For 6 crystals that contain palladium, the density of states near the Fermi level, density and mean nearest-neighbour distance were calculated with optPBE-vdW, using VASP 6.6.1, and are listed below. The mean atomic mass requires no calculation. It is fixed by the formula.

```
crystal,DOS within 0.2 eV of the Fermi level (states/eV per atom),mean atomic mass (u),density (g/cm³),mean nearest-neighbour distance (Å)
InAuPd2 (P4/mmm),0.174,131,12.6,2.8767
TiPdSiGe (Pmn2_1),0.365,64,6.7,2.5679
Al3Pd2 (P-3m1),0.244,59,6.0,2.5528
Cu2Pd (I4/mmm),0.269,78,9.7,2.5446
Pd6SiGe2 (P-62m),0.244,90,9.8,2.5335
PdSnCl6 (R-3),0.887,55,3.7,2.5000
```

In the table, the density of states near the Fermi level of PdSnCl6 (0.887 states/eV per atom) is the highest, and that of InAuPd2 (0.174 states/eV per atom) the lowest. Across the table, the density of states near the Fermi level mostly decreases as the mean atomic mass increases. Cu2Pd and Al3Pd2 depart from this tendency. The mean atomic mass of Cu2Pd is higher (78 u against 59 u), but its density of states near the Fermi level is higher (0.269 states/eV per atom against 0.244 states/eV per atom).